## Point defects in crystals that contain cobalt: defect formation energy and maximum shift of a host atom

SevenNet-0 calculations in SevenNet 0.13.0 gave the defect formation energy and maximum shift of a host atom listed here for 11 point defects in crystals that contain cobalt.

```
crystal      crystal structure                                                      defect  defect formation energy (eV)  max. shift of a host atom (Å)
CoNi3MoSi7                 R3m           Mo-on-Si antisite (site 7 of 7), cell of 36 atoms                        -0.447                          0.265
CoSbS                   Pmn2_1                          S-on-Sb antisite, cell of 24 atoms                         0.139                          0.334
MnFeCo3Ni3                R-3m                         Co-on-Fe antisite, cell of 32 atoms                         0.282                          0.016
CoNiSi4                 P4/mmm                                Si vacancy, cell of 23 atoms                         0.807                          0.124
AlCoCu                    P3m1                                Cu vacancy, cell of 26 atoms                         1.066                          0.035
Al4CoNi3                 Im-3m                                Al vacancy, cell of 31 atoms                         2.039                          0.084
TaCo2Ir                 P4/mmm                                Ir vacancy, cell of 31 atoms                         2.258                          0.080
Cs2ScCoBr6               P-3m1                                Br vacancy, cell of 29 atoms                         2.745                          0.342
AlCo2                    P-3m1                                Al vacancy, cell of 35 atoms                         3.159                          0.263
Zr4Co7Ge6                Im-3m                                Zr vacancy, cell of 33 atoms                         3.209                          0.111
Al6Co3NiRu2               Pmmm  Al vacancy (next to 6 Al, 4 Co and 4 Ru), cell of 23 atoms                         3.576                          0.070
```

- At the extremes of maximum shift of a host atom stand the Br vacancy in Cs2ScCoBr6 with 0.342 Å and the Co-on-Fe antisite in MnFeCo3Ni3 with 0.016 Å.
- In this table, defect formation energy and maximum shift of a host atom show no clear relation.
- The defect formation energy hardly separates the Al vacancy in AlCo2 (3.159 eV) from the Zr vacancy in Zr4Co7Ge6 (3.209 eV), but the maximum shift of a host atom does: 0.263 Å against 0.111 Å.

Neutral defects only, and atoms are exchanged with the pure elements.